For 16 crystals that contain zinc I give here the mean nearest-neighbour distance, formation energy, effective electron mass and minimum direct gap. The values come from my own calculations with rVV10, run in the unnamed plane-wave code.

```
crystal        structure  mean nearest-neighbour distance (Å)  formation energy (eV/atom)  electron mass (mₑ)  minimum direct gap (eV)
MgZn2Sn3O6          P3m1                                2.097                     -1.5010               0.654                     0.93
ZnGeO2            P2_1/m                                1.955                     -1.2504               0.581                     1.60
ZnH10C10I4N2      P2_1/c                                1.387                     -0.2605               4.356                     1.09
ZnH10C10N2Cl4     P2_1/c                                1.322                     -0.3636               4.021                     2.11
ZnPbS2            P6_3mc                                2.486                     -0.6814               0.309                     1.46
ZnPbTe2           P6_3mc                                2.803                     -0.3141               0.205                     0.99
ZnH10C10Br4N2     P2_1/c                                1.350                     -0.3181               3.930                     1.66
ZnSnO2              P4mm                                2.091                     -1.2568               0.342                     1.83
ZnPbTe2             P3m1                                2.803                     -0.2564               0.291                     1.20
Zn2Al2Se5          P-3m1                                2.482                     -0.6526               0.281                     0.53
Zn3SnTeSe3            Pm                                2.556                     -0.4651               0.271                     1.23
ZnPbSe2           P6_3mc                                2.613                     -0.5127               0.247                     0.89
ZnGe2H6           P2_1/c                                1.654                      0.1557               0.427                     2.57
ZnGeSn2O4         P4/nmm                                2.135                     -1.3021               0.457                     0.99
ZnGeO2            P4/nmm                                2.042                     -1.1764               0.515                     2.13
ZnPbO2              Pmma                                2.120                     -1.1809               0.406                     0.82
```

In the series ZnPbS2 2.486 Å, ZnPbSe2 2.613 Å, ZnPbTe2 (P6_3mc) 2.803 Å a single element is replaced by the next one down its group each time, and each replacement raises the mean nearest-neighbour distance. I see a general tendency for the mean nearest-neighbour distance to be smaller in crystals whose effective electron mass is larger. The tendency does not hold for MgZn2Sn3O6 and ZnGe2H6: with 0.654 mₑ the effective electron mass of MgZn2Sn3O6 is larger than the 0.427 mₑ of ZnGe2H6, while the mean nearest-neighbour distance of MgZn2Sn3O6, 2.097 Å, is larger than that of ZnGe2H6, 1.654 Å. Likewise, ZnGeSn2O4 runs against the tendency when set beside ZnSnO2: its effective electron mass is larger (0.457 mₑ against 0.342 mₑ), while its mean nearest-neighbour distance is larger (2.135 Å against 2.091 Å).